# Density and band gap of crystals that contain barium

Below you'll find density and band gap of 12 crystals that contain barium, as calculated with PBE+D3(BJ) in VASP.

```
crystal            density (g/cm³)  band gap (eV)
BaSb2 (P2_1/m)                6.16           0.00
BaI2 (P-62m)                  5.30           2.95
BaSnF4 (P4/nmm)               5.23           3.53
BaSiN2 (R3m)                  5.11           0.76
Ba2CdSnH8 (P4mm)              4.89           0.00
BaGeAs2 (P3m1)                4.51           0.00
Ba2GaAuCl8 (P4mm)             4.21           0.00
BaS2 (I4/mmm)                 4.04           1.32
BaS2 (Cmmm)                   3.95           0.97
BaCl2 (Pnma)                  3.92           5.05
BaS2 (Cmce)                   3.77           1.94
BaO10 (P4/mcc)                3.14           0.00
```

For these crystals, knowing the band gap tells you little about the density.